Calculations with PW91 in GPAW provided the electron affinity, ionisation energy and band gap of the 17 single layers listed here. The structures used here had been relaxed with PBE in a previous step.

| crystal | electron affinity (eV) | ionisation energy (eV) | band gap (eV) |
|---|---|---|---|
| MgHgCl4 | 5.038 | 7.7 | 2.68 |
| GeBiSbS4 | 4.967 | 6.0 | 1.01 |
| GaBi2SbTe6 | 4.899 | 5.1 | 0.24 |
| GeBiSbSe4 | 4.830 | 5.6 | 0.79 |
| CrBr3 | 4.812 | 6.4 | 1.56 |
| PtS2 | 4.680 | 6.4 | 1.73 |
| Ga2BiSbTe6 | 4.559 | 5.2 | 0.63 |
| CrI3 | 4.555 | 5.9 | 1.31 |
| VReS4 | 4.550 | 5.6 | 1.06 |
| Pt3Se4S2 | 4.478 | 5.9 | 1.46 |
| GaInS2 | 4.413 | 6.2 | 1.80 |
| SnSb2Te4 | 4.399 | 5.0 | 0.63 |
| GeBiSbTe4 | 4.238 | 5.1 | 0.89 |
| Ge2BrN | 4.179 | 4.9 | 0.74 |
| GeSe | 3.477 | 4.7 | 1.18 |
| SnO | 2.139 | 5.2 | 3.05 |
| PbO | 1.844 | 4.3 | 2.50 |

Among these crystals, the electron affinity is largest for MgHgCl4, at 5.038 eV, and smallest for PbO, at 1.844 eV. As a tendency, the electron affinity is larger for the crystals with a higher ionisation energy. GaInS2 and GaBi2SbTe6 run against this tendency. The ionisation energy is 6.2 eV for GaInS2 and 5.1 eV for GaBi2SbTe6, but the electron affinity of GaInS2, 4.413 eV, is smaller than that of GaBi2SbTe6, 4.899 eV. With nearly equal ionisation energy, 5.1 eV for GaBi2SbTe6 and 5.2 eV for SnO, the two crystals still differ clearly in electron affinity, 4.899 eV compared with 2.139 eV.